### Computed maximum shift of a host atom and defect formation energy of carbon interstitials in crystals that contain carbon

The table lists the maximum shift of a host atom and defect formation energy of 13 carbon interstitials in crystals that contain carbon. I calculated all values with r2SCAN in the unnamed code.

```
crystal    crystal structure                            defect  max. shift of a host atom (Å)  defect formation energy (eV)
C                    diamond  C interstitial, cell of 55 atoms                            0.6                          12.3
SiC                   P6_3mc  C interstitial, cell of 73 atoms                            0.7                           7.3
TaC                rock salt  C interstitial, cell of 33 atoms                            0.3                           7.2
Zr2CN                 P4/mmm  C interstitial, cell of 33 atoms                            0.3                           4.6
HfSi4C5                  I-4  C interstitial, cell of 41 atoms                            0.8                           4.5
Si4GeSnC4                 Cm  C interstitial, cell of 31 atoms                            0.4                           3.1
GeSn4C3                  R3m  C interstitial, cell of 33 atoms                            1.8                           2.4
Zr2SnC              P6_3/mmc  C interstitial, cell of 33 atoms                            0.6                           2.2
Nb5C2N3                   Cm  C interstitial, cell of 31 atoms                            0.2                           1.9
HfNbW2C3                 R3m  C interstitial, cell of 29 atoms                            0.1                          −0.2
Nb10Si6C               P-31m  C interstitial, cell of 35 atoms                            0.1                          −0.4
Ti7WC4                   R3m  C interstitial, cell of 25 atoms                            0.1                          −2.4
Ti4TaC4                 I4/m  C interstitial, cell of 37 atoms                            0.1                          −2.6
```

Where the defect formation energy is higher, the maximum shift of a host atom is mostly larger too. An exception to this is the C interstitial in TaC. Its defect formation energy (7.2 eV) is higher than that of the C interstitial in GeSn4C3 (2.4 eV), yet its maximum shift of a host atom (0.3 Å) is smaller than the 1.8 Å of the C interstitial in GeSn4C3. All defects here are neutral. Their energies refer to atoms exchanged with the pure elements.